This table contains 11 single layers together with their ionisation energy and mean nearest-neighbour distance. None of the values were taken from elsewhere, since I calculated all of them with PBEsol+D3 in SIESTA.

| crystal | ionisation energy (eV) | mean nearest-neighbour distance (Å) |
|---|---|---|
| CdF2 | 8.808 | 2.25 |
| MgCdCl4 | 7.959 | 2.54 |
| CdCl2 | 7.919 | 2.63 |
| CdBr2 | 7.091 | 2.77 |
| ZnGeBr6 | 6.794 | 2.53 |
| InSe | 6.015 | 2.66 |
| As2S3 | 5.524 | 2.30 |
| GaTe | 5.287 | 2.55 |
| Sb2S2O | 5.260 | 2.33 |
| AlGa5Te5Se | 4.988 | 2.53 |
| CuI | 4.483 | 2.61 |

As far as this table shows, the ionisation energy does not follow the mean nearest-neighbour distance in any obvious way. If I only take the 4 crystals that contain cadmium, the mean ionisation energy is 7.944 eV. The other crystals give a mean of 5.479 eV. A similar mean nearest-neighbour distance does not mean a similar ionisation energy here. MgCdCl4 and GaTe have mean nearest-neighbour distances of 2.54 Å and 2.55 Å, but ionisation energies of 7.959 eV and 5.287 eV.